# Calculated formation energy, lattice parameter a and density of crystals of space group P3m1

The formation energy, lattice parameter a and density given here for 8 crystals of space group P3m1 are calculated values (rVV10, the unnamed code). Mean atomic masses were computed from the formula of each crystal and are not results of the calculations.

```json
[
  {"crystal": "In5SbTe7Se2", "formation energy (eV/atom)": -0.2478, "a (Å)": 4.3093, "density (g/cm³)": 6.194, "mean atomic mass (u)": 116},
  {"crystal": "Ta2NbWTe3Se2S3", "formation energy (eV/atom)": -0.6137, "a (Å)": 3.4970, "density (g/cm³)": 7.578, "mean atomic mass (u)": 106},
  {"crystal": "MgPbSe2", "formation energy (eV/atom)": -0.7613, "a (Å)": 4.3097, "density (g/cm³)": 4.934, "mean atomic mass (u)": 97},
  {"crystal": "NbMoTeSe3", "formation energy (eV/atom)": -0.5483, "a (Å)": 3.4829, "density (g/cm³)": 6.543, "mean atomic mass (u)": 92},
  {"crystal": "ReW2MoS8", "formation energy (eV/atom)": -0.7769, "a (Å)": 3.2221, "density (g/cm³)": 6.769, "mean atomic mass (u)": 76},
  {"crystal": "VTeS", "formation energy (eV/atom)": -0.5970, "a (Å)": 3.5035, "density (g/cm³)": 5.247, "mean atomic mass (u)": 70},
  {"crystal": "Si3Ge2PbC2", "formation energy (eV/atom)": 0.2366, "a (Å)": 3.2248, "density (g/cm³)": 5.575, "mean atomic mass (u)": 58},
  {"crystal": "BaAlSiH", "formation energy (eV/atom)": -0.4894, "a (Å)": 4.3332, "density (g/cm³)": 3.751, "mean atomic mass (u)": 48}
]
```

With 4.3332 Å, the lattice parameter a of BaAlSiH is the largest in the set. With 3.2221 Å, that of ReW2MoS8 is the smallest. Crystals with a higher density tend to have a smaller lattice parameter a, although not without exception.

Although the density of Ta2NbWTe3Se2S3 (7.578 g/cm³) is higher than that of Si3Ge2PbC2 (5.575 g/cm³), the lattice parameter a of Ta2NbWTe3Se2S3 (3.4970 Å) is larger than that of Si3Ge2PbC2 (3.2248 Å). For the 3 crystals that contain sulfur, the mean lattice parameter a is 3.4075 Å. For the remaining crystals it is 3.9320 Å.